**A table of density, density of states near the Fermi level, volume per atom and formation energy for crystals that contain platinum**

What follows is a table of 8 crystals that contain platinum with their density, density of states near the Fermi level, volume per atom and formation energy, each value calculated with LDA in Quantum ESPRESSO 7.5.

| crystal | density (g/cm³) | DOS within 0.2 eV of the Fermi level (states/eV per atom) | volume per atom (Å³) | formation energy (eV/atom) |
|---|---|---|---|---|
| Hf4ZnPt (C2/m) | 14.7 | 0.620 | 18.3 | -0.4854 |
| PtIrGe2 (Pmn2_1) | 14.4 | 0.146 | 15.4 | -0.4669 |
| CdPtPb (Imma) | 13.9 | 0.376 | 20.5 | -0.1535 |
| Co3Ni3Pt2 (P-4m2) | 13.6 | 1.240 | 11.3 | -0.0485 |
| Pt2SiGe (Pmn2_1) | 13.4 | 0.229 | 15.2 | -0.6208 |
| Pt2Ge3 (P-3m1) | 11.8 | 0.472 | 17.1 | -0.2435 |
| Nb4ZnPt (C2/m) | 10.7 | 0.867 | 16.3 | -0.1059 |
| Al3Pt2 (P-3m1) | 10.1 | 0.169 | 15.5 | -1.0180 |

I looked for a link between the density and the volume per atom, but within this table there is none that stands out. The density follows from dividing the mean atomic mass by the volume per atom, and if the mass is in u and the volume in Å³, a factor of 1.6605 converts the result to g/cm³.